# Comparing minimum direct gaps across crystals that contain germanium

I calculated the minimum direct gaps of 11 crystals that contain germanium with mBJ. The program used was VASP. The results are collected in the table. A relaxation with HSE06 was done first. The calculations here use the resulting structures. The mean atomic mass follows from the formula alone. No calculation was needed for it.

| crystal | structure | mean atomic mass (u) | minimum direct gap (eV) |
|---|---|---|---|
| GeSnO3 | cubic perovskite | 47.9 | 3.2 |
| Mg2GeSnO6 | C2/m | 33.6 | 4.5 |
| GeS2 | P4_12_12 | 45.6 | 3.1 |
| CdCu2GeSe2S2 | C2 | 66.8 | 0.8 |
| CdCu2GeSe4 | I-4 | 78.5 | 0.6 |
| Cu2GePbSe2S2 | C2 | 78.6 | 1.4 |
| Cd2Ge2AsP3 | C2 | 67.2 | 1.4 |
| GeS2 | I-42d | 45.6 | 3.7 |
| ZnCu2GeSe4 | I-4 | 72.6 | 0.8 |
| GePb3O4 | I4mm | 94.8 | 2.4 |
| Ge2Bi2O7 | Fd-3m | 61.4 | 4.1 |

The mean atomic mass and the minimum direct gap seem to move in opposite directions. There may be exceptions to this. Comparing GePb3O4 and CdCu2GeSe2S2 shows an exception. The mean atomic mass is higher for GePb3O4 (94.8 u) than for CdCu2GeSe2S2 (66.8 u). The minimum direct gap, however, is larger for GePb3O4 (2.4 eV) than for CdCu2GeSe2S2 (0.8 eV).

Another case is Ge2Bi2O7 compared with GeS2 (P4_12_12). Here Ge2Bi2O7 has 61.4 u for the mean atomic mass and GeS2 (P4_12_12) has 45.6 u. For the minimum direct gap, the value of Ge2Bi2O7 is 4.1 eV and that of GeS2 (P4_12_12) is 3.1 eV. This means that Ge2Bi2O7 has the higher mean atomic mass but a larger minimum direct gap. The mean minimum direct gap differs between two groups. It is 0.9 eV for the 4 crystals that contain selenium. It is 3.2 eV for the others. The calculations say nothing about whether a crystal can be made. Some of the crystals in this list are only on paper.